Calculations with PET-OMat-S in UPET gave the volume per atom, longitudinal speed of sound and Young's modulus of 12 crystals that contain iron, which are collected in the table below. The calculations said nothing about whether all of these crystals could be made. Several of them had only been proposed on paper.

| crystal | volume per atom (Å³) | longitudinal speed of sound (km/s) | Young's modulus (GPa) |
|---|---|---|---|
| Mn4Fe7RhSi4 (P-43m) | 11.149 | 7.3 | 302.5 |
| VAl2Fe4W (P4/mmm) | 12.060 | 6.5 | 290.2 |
| MnFe3 (P2/m) | 11.190 | 5.8 | 209.1 |
| MnFePt6 (Fm-3m) | 15.024 | 4.2 | 203.5 |
| SrFe2PbO6 (P4/mmm) | 12.029 | 5.8 | 191.7 |
| Fe3CoNiPd (Cm) | 12.154 | 5.1 | 159.3 |
| FeCoRuGe (F-43m) | 12.763 | 5.5 | 158.5 |
| MnFe9PdPt (Pm) | 12.413 | 4.8 | 148.0 |
| Fe4Pd (I4/mmm) | 12.646 | 5.2 | 129.9 |
| MnFeAgO4 (Imma) | 11.984 | 5.7 | 106.0 |
| In2FeS4 (spinel) | 21.701 | 4.9 | 78.4 |
| Nb4FeS8 (F-43m) | 19.585 | 4.7 | 43.7 |

- The longitudinal speed of sound and the volume per atom generally moved in opposite directions: a higher longitudinal speed of sound mostly went with a smaller volume per atom.
- This tendency did not hold for VAl2Fe4W and MnFeAgO4. Although VAl2Fe4W had the higher longitudinal speed of sound (6.5 km/s against 5.7 km/s), its volume per atom of 12.060 Å³ was larger than the 11.984 Å³ of MnFeAgO4.
- Another such case was found for FeCoRuGe and Fe3CoNiPd. Of the two, FeCoRuGe had the higher longitudinal speed of sound, at 5.5 km/s compared with 5.1 km/s for Fe3CoNiPd, but its volume per atom was larger, at 12.763 Å³ against 12.154 Å³.
- The largest volume per atom in the table was that of In2FeS4 (21.701 Å³), and the smallest was that of Mn4Fe7RhSi4 (11.149 Å³).